The values below are mean nearest-neighbour distance and minimum direct gap of 11 crystals of space group P-3m1 that contain nitrogen, computed with PBEsol as implemented in Quantum ESPRESSO 7.5. The mean atomic mass is not a calculated result but follows from the formula.

```
crystal  mean atomic mass (u)  mean nearest-neighbour distance (Å)  minimum direct gap (eV)
ScIn2N3                    53                                2.280                     1.22
Ga2InN3                    49                                2.159                     1.28
Zr2SN2                     49                                2.257                     1.58
ScInN2                     47                                2.268                     1.07
BaMg2N2                    43                                2.334                     1.27
Mg2CdN2                    38                                2.180                     0.83
Al2InN3                    35                                2.097                     2.93
SrMg2N2                    33                                2.271                     1.84
Li2SnN2                    32                                2.093                     2.25
Be2CdN2                    32                                1.918                     1.62
Al2GaN3                    28                                2.043                     3.92
```

Of all entries, Al2GaN3 has the largest minimum direct gap, 3.92 eV, and Mg2CdN2 the smallest, 0.83 eV. Most crystals with a higher mean atomic mass show a smaller minimum direct gap, although the pattern is not strict. Against this tendency, Ga2InN3 combines a higher mean atomic mass than Mg2CdN2 (49 u against 38 u) with a minimum direct gap that is larger (1.28 eV against 0.83 eV). A further exception is Al2InN3, which has a higher mean atomic mass than Be2CdN2 (35 u against 32 u) but a larger minimum direct gap (2.93 eV against 1.62 eV).